### Maximum atomic spin moment and density of states near the Fermi level for crystals that contain oxygen

The maximum atomic spin moment and density of states near the Fermi level of 7 crystals that contain oxygen in this table come from LDA calculations in VASP 6.6.1. The crystal structures were relaxed beforehand with PBEsol. Mean atomic mass is fixed by the formula, so it is not a result of these calculations.

| crystal | max. spin moment of an atom (μB) | mean atomic mass (u) | DOS within 0.2 eV of the Fermi level (states/eV per atom) |
|---|---|---|---|
| MnO2 (rutile) | 2.23 | 29 | 0.38 |
| Ba2FePbO6 (Fm-3m) | 2.55 | 63 | 0.24 |
| LaLuFe2O6 (R32) | 2.22 | 52 | 0.65 |
| LaFe2BiO6 (R32) | 2.41 | 56 | 0.68 |
| MgMnO2 (P4/mmm) | 2.80 | 28 | 0.31 |
| CuSnO3 (R32) | 0.61 | 46 | 0.54 |
| LaRu2BiO6 (R32) | 0.58 | 65 | 0.72 |

MgMnO2 has the largest maximum atomic spin moment in the table, 2.80 μB, and LaRu2BiO6 the smallest, 0.58 μB. A lower density of states near the Fermi level is mostly found in crystals whose maximum atomic spin moment is larger. The trend fails for LaFe2BiO6 against CuSnO3. Maximum atomic spin moment: 2.41 μB and 0.61 μB. Density of states near the Fermi level: 0.68 states/eV per atom and 0.54 states/eV per atom. So LaFe2BiO6 has the larger maximum atomic spin moment, yet its density of states near the Fermi level is higher. Among the 3 crystals that contain iron, the mean maximum atomic spin moment is 2.39 μB. Among the others it is 1.55 μB. MnO2 and LaLuFe2O6 have nearly the same maximum atomic spin moment, 2.23 μB and 2.22 μB, but their density of states near the Fermi level differs clearly: 0.38 states/eV per atom against 0.65 states/eV per atom.

Some of these crystals exist only on paper. Calculations like these do not tell whether all of them can be made.